### Calculated minimum optical phonon frequency, volume per atom and Fermi velocity of crystals of space group P2/m

For 11 crystals of space group P2/m, the table gives minimum optical phonon frequency, volume per atom and Fermi velocity. The values come from PBEsol calculations that I run in the unnamed plane-wave code. I include the mean atomic mass for comparison, but it comes straight from the formula, not from the calculations.

| crystal | min. optical phonon at Γ (cm⁻¹) | volume per atom (Å³) | mean Fermi velocity (×10⁵ m/s) | mean atomic mass (u) |
|---|---|---|---|---|
| Ti2SiGe | 101.04 | 14.82 | 3.481 | 49.1 |
| ScVMo2 | 125.53 | 15.66 | 3.812 | 71.9 |
| TiTaMo2 | 139.33 | 15.91 | 3.993 | 105.2 |
| TiNb2Re | 147.34 | 16.19 | 4.008 | 105.0 |
| ZrNb2Re | 130.74 | 17.39 | 4.439 | 115.8 |
| TaNb2Re | 136.39 | 16.59 | 5.798 | 138.2 |
| TaNbW2 | 140.52 | 16.46 | 5.952 | 160.4 |
| WMo3 | 141.37 | 15.42 | 7.251 | 117.9 |
| NbWMo2 | 159.08 | 15.88 | 7.531 | 117.2 |
| TaWMo2 | 146.39 | 15.91 | 7.593 | 139.2 |
| TaW2Mo | 145.87 | 15.99 | 7.777 | 161.1 |

- The minimum optical phonon frequency is highest for NbWMo2, at 159.08 cm⁻¹, and lowest for Ti2SiGe, at 101.04 cm⁻¹.
- On the whole, the Fermi velocity rises with the minimum optical phonon frequency: where the minimum optical phonon frequency is higher, the Fermi velocity tends to be higher too.
- TiNb2Re and TaNbW2 go against this: TiNb2Re has the higher minimum optical phonon frequency (147.34 cm⁻¹ against 140.52 cm⁻¹), yet its Fermi velocity is lower, 4.008 ×10⁵ m/s against 5.952 ×10⁵ m/s.